# Elemental crystals: Poisson's ratio and elastic constant C13

Below are the Poisson's ratio and elastic constant C13 of 9 elemental crystals. All values come from calculations with PBE+D3(BJ) in VASP 6.6.1.

<table>
<tr><th>crystal</th><th>Poisson's ratio</th><th>C13 (GPa)</th></tr>
<tr><td>In (I4/mmm)</td><td>0.448</td><td>39</td></tr>
<tr><td>Te (P3_121)</td><td>0.232</td><td>34</td></tr>
<tr><td>Te (P3_221)</td><td>0.231</td><td>33</td></tr>
<tr><td>As (R-3m)</td><td>0.203</td><td>30</td></tr>
<tr><td>Sb (R-3m)</td><td>0.225</td><td>28</td></tr>
<tr><td>Se (P3_121)</td><td>0.220</td><td>27</td></tr>
<tr><td>Se (P3_221)</td><td>0.221</td><td>27</td></tr>
<tr><td>S (P3_221)</td><td>0.258</td><td>11</td></tr>
<tr><td>S (P3_121)</td><td>0.259</td><td>11</td></tr>
</table>

For these crystals, knowing the elastic constant C13 says little about the Poisson's ratio.